For 9 crystals that contain silicon, the basal-plane Drude plasma energy and density of states near the Fermi level below were calculated with LDA in SIESTA 5.4.2. A separate method, PBEsol, was used to relax the structures first. The mean atomic mass is not a calculated result. It follows from the formula.

| crystal | structure | basal-plane Drude plasma energy (eV) | mean atomic mass (u) | DOS within 0.2 eV of the Fermi level (states/eV per atom) |
|---|---|---|---|---|
| MoSiC2 | P-4m2 | 5.70 | 37.01 | 0.66 |
| TaSiC2 | R-3m | 5.51 | 58.26 | 0.26 |
| TaSiC2 | P-4m2 | 5.06 | 58.26 | 0.51 |
| NbSiC2 | P-4m2 | 4.98 | 36.25 | 0.63 |
| WSiC2 | R3m | 3.89 | 58.99 | 0.39 |
| NbSiC2 | R3m | 3.86 | 36.25 | 0.46 |
| HfWSi | P3m1 | 3.85 | 130.14 | 0.48 |
| WSiGe | I4mm | 2.66 | 94.85 | 0.17 |
| MoSiGe | I4mm | 2.16 | 65.55 | 0.13 |

Where the basal-plane Drude plasma energy is higher, the density of states near the Fermi level tends to be higher as well. TaSiC2 (R-3m) and HfWSi go against it. Although the basal-plane Drude plasma energy of TaSiC2 (R-3m) (5.51 eV) is higher than that of HfWSi (3.85 eV), its density of states near the Fermi level (0.26 states/eV per atom) is lower than the 0.48 states/eV per atom of HfWSi. Those that contain carbon, 6 in all, average 4.83 eV in basal-plane Drude plasma energy. The remaining crystals average 2.89 eV.